## Calculated elastic constant C13 and Debye temperature of crystals that contain silicon

Using UPET 0.3.1 and PET-OMat-S, we obtained the elastic constant C13 and Debye temperature of 9 crystals that contain silicon, listed in the table that follows.

| crystal | C13 (GPa) | elastic Debye temperature (K) |
|---|---|---|
| Ti2Si3C5 (R3m) | 104.5 | 734 |
| Ni2PtSi4 (R-3m) | 82.0 | 396 |
| Zr3Co3SiGe2 (P-62m) | 125.0 | 425 |
| PtIrSi (half-Heusler) | 109.5 | 319 |
| MgAg2SiSe4 (I-42m) | 40.8 | 201 |
| Pd6Si2Ge (P-62m) | 153.4 | 269 |
| Ti3Nb3SiGe2 (P-62m) | 117.4 | 464 |
| Ti3Pd3Si2Ge (P-62m) | 130.6 | 391 |
| BeCdSi2P4 (I-4) | 59.9 | 484 |

Comparing the Debye temperature with the elastic constant C13, no clear trend emerges across these crystals. Ni2PtSi4 (396 K) and Ti3Pd3Si2Ge (391 K) match closely in Debye temperature. Their elastic constant C13, however, is 82.0 GPa and 130.6 GPa, respectively.

The mean elastic constant C13 is 131.6 GPa among the 4 entries that contain germanium and 79.3 GPa among those that do not. Looking at the elastic constant C13, the largest value belongs to Pd6Si2Ge (153.4 GPa) and the smallest to MgAg2SiSe4 (40.8 GPa).